Calculations with r2SCAN in GPAW provide the formation energy and lattice parameter a of the 13 crystals of space group I-42d gathered in the table below.

| crystal | formation energy (eV/atom) | a (Å) |
|---|---|---|
| SiPbAs2 | −0.02 | 6.92 |
| SiSnP2 | 0.06 | 6.55 |
| AlAuTe2 | −0.36 | 6.26 |
| GaAuTe2 | −0.29 | 6.26 |
| CdGeAs2 | −0.16 | 5.97 |
| MgGeAs2 | −0.37 | 5.96 |
| CdSnP2 | −0.19 | 5.93 |
| ZnSnAs2 | −0.27 | 5.85 |
| AgGaS2 | −0.64 | 5.77 |
| MgGeP2 | −0.41 | 5.77 |
| GaCuSe2 | −0.58 | 5.62 |
| CuInS2 | −0.66 | 5.53 |
| BeSiAs2 | −0.30 | 5.34 |

The formation energies range from −0.66 eV/atom for CuInS2 up to 0.06 eV/atom for SiSnP2. Comparing the lattice parameter a with the formation energy, one finds that the two mostly rise together, a larger lattice parameter a going with a higher formation energy in most of the table. The tendency does not hold everywhere. Compared with CdSnP2, AlAuTe2 has the larger lattice parameter a (6.26 Å against 5.93 Å) but a formation energy that is lower, −0.36 eV/atom against −0.19 eV/atom. Another departure occurs between AgGaS2 and BeSiAs2. Here AgGaS2 combines the larger lattice parameter a, 5.77 Å as against 5.34 Å, with a formation energy of −0.64 eV/atom that is lower than that of BeSiAs2 (−0.30 eV/atom). A mean formation energy of −0.09 eV/atom is found for the 3 crystals that contain silicon, and of −0.39 eV/atom for the rest.